Results for crystals of three elements: formation energy and effective electron mass

Below are the formation energy and effective electron mass of 11 crystals of three elements, all calculated with PBEsol in VASP.

| crystal | structure | formation energy (eV/atom) | electron mass (mₑ) |
|---|---|---|---|
| ScAlO3 | R3m | -3.354 | 1.504 |
| Sc3Al2N5 | R-3m | -1.740 | 0.318 |
| Sc2Ge2O7 | C2/m | -2.640 | 0.586 |
| WTeO6 | P2/m | -1.540 | 0.460 |
| Zn3CdS4 | P3m1 | -0.742 | 0.156 |
| ScBiO3 | P-3m1 | -2.302 | 0.578 |
| NaLi3S6 | Cm | -0.725 | 0.383 |
| SiAs2O7 | P2_1/c | -1.579 | 0.436 |
| Zn4Te3S | Cc | -0.455 | 0.114 |
| VInO4 | Cmmm | -1.951 | 0.813 |
| Li3GaO3 | R32 | -1.694 | 0.515 |

The highest formation energy belongs to Zn4Te3S (-0.455 eV/atom), while ScAlO3 has the lowest (-3.354 eV/atom). Broadly speaking, a crystal with a larger effective electron mass has a lower formation energy, but the pattern is not strict. Compare WTeO6 with Sc3Al2N5. The effective electron mass of WTeO6 is larger (0.460 mₑ against 0.318 mₑ), and still its formation energy of -1.540 eV/atom is higher than that of Sc3Al2N5, which is -1.740 eV/atom. The 3 crystals that contain sulfur have a mean formation energy of -0.641 eV/atom, and the others one of -2.100 eV/atom.